Using SIESTA 5.4.2 with WC, we obtained the mean nearest-neighbour distance, density, formation energy and density of states near the Fermi level of 16 crystals that contain niobium, listed below.

| crystal | mean nearest-neighbour distance (Å) | density (g/cm³) | formation energy (eV/atom) | DOS within 0.2 eV of the Fermi level (states/eV per atom) |
|---|---|---|---|---|
| TaNbMo2 (P2/m) | 2.750 | 11.743 | -0.0954 | 0.65 |
| NbMnSi (P-62m) | 2.445 | 7.196 | -0.6091 | 0.71 |
| Nb2AlC (R-3m) | 2.354 | 6.352 | -0.4988 | 0.54 |
| NbW (Cmmm) | 2.781 | 13.857 | -0.0578 | 0.60 |
| NbSO (Cmmm) | 2.177 | 5.108 | -1.8048 | 0.53 |
| Nb3Ag (Cu3Au type) | 2.912 | 9.193 | 0.2406 | 1.29 |
| SrHfNbPbO6 (F-43m) | 2.193 | 8.103 | -2.8162 | 0.33 |
| HfNbN2 (P-6m2) | 2.220 | 11.299 | -1.7904 | 0.34 |
| TaNb2 (cubic Laves) | 2.839 | 11.131 | 0.1461 | 0.75 |
| NbCrSi (P-62m) | 2.466 | 6.935 | -0.5222 | 0.52 |
| TiNbCN (P3m1) | 2.196 | 6.518 | -0.9738 | 0.74 |
| Nb3Ag (Cmmm) | 2.771 | 9.206 | 0.0515 | 0.74 |
| ZrHf2NbN4 (I-4m2) | 2.225 | 10.905 | -1.9870 | 0.37 |
| NbMo4 (Fmmm) | 2.714 | 9.970 | -0.0500 | 0.53 |
| NbW3 (Cmmm) | 2.734 | 16.483 | -0.0510 | 0.40 |
| NbAlWC (P6_3mc) | 2.297 | 9.498 | -0.3378 | 0.40 |

In this set, the formation energy spans -2.8162 eV/atom (SrHfNbPbO6) to 0.2406 eV/atom (Nb3Ag (Cu3Au type)). The formation energy and the mean nearest-neighbour distance broadly rise together: where the formation energy is higher, the mean nearest-neighbour distance is mostly larger. Compare TiNbCN and ZrHf2NbN4: the formation energy is higher for TiNbCN (-0.9738 eV/atom against -1.9870 eV/atom), while the mean nearest-neighbour distance of TiNbCN is smaller (2.196 Å against 2.225 Å). Likewise, NbMo4 combines a higher formation energy than TaNbMo2 (-0.0500 eV/atom compared with -0.0954 eV/atom) with a mean nearest-neighbour distance that is smaller (2.714 Å compared with 2.750 Å).